# Crystals that contain fluorine and their mean nearest-neighbour distance and electronic permittivity

This table covers mean nearest-neighbour distance and electronic permittivity for 18 crystals that contain fluorine. The numbers come from calculations. They were run in the unnamed code with PBEsol. The mean atomic mass is known from the formula alone. The calculations do not produce it.

```
crystal,structure,mean nearest-neighbour distance (Å),electronic relative permittivity,mean atomic mass (u)
Rb4NbGaF12,P-3m1,2.0957,2.157,40.7
Na2IF,R-3m,2.7002,3.038,48.0
Li2ClF,P4/mmm,2.2979,2.605,17.1
AlTlF4,P4/mmm,1.9870,2.833,51.2
BaTiF6,R-3m,1.9827,2.695,37.4
KTiTlF6,P3m1,2.0982,2.796,45.0
Na2BrF,R-3m,2.5811,2.586,36.2
SrPb2F6,P-3m1,2.5164,3.025,68.4
NaLi3F4,Pm-3m,2.1117,2.023,15.0
ZnF2,P4_2/mnm,2.0272,2.610,34.5
CdF2,fluorite,2.3313,2.912,50.1
Ba2IBrF2,P4mm,2.9077,3.594,86.6
YSc2F9,Cmmm,2.0266,2.155,29.2
Rb4TaGaF12,P-3m1,2.0975,2.131,45.6
SrZnF4,P4/mmm,2.2760,2.612,38.2
BaSrCu2S2F2,P4mm,2.4291,5.700,56.8
RbAgB2F8,Amm2,1.6171,1.937,30.6
CsBe2BO3F2,R32,1.6231,2.344,27.5
```

The top value of the electronic permittivity belongs to BaSrCu2S2F2: 5.700. The bottom value belongs to RbAgB2F8: 1.937. Compare the mean atomic mass with the electronic permittivity. Crystals with a higher mean atomic mass mostly have a higher electronic permittivity too. This is a tendency, not a rule. Rb4TaGaF12 and ZnF2 break this trend. Rb4TaGaF12 has the higher mean atomic mass of the two, 45.6 u against 34.5 u. Yet its electronic permittivity is lower: 2.131 against 2.610. 3 of the crystals contain barium. Their mean electronic permittivity is 3.996. For the others it is 2.518.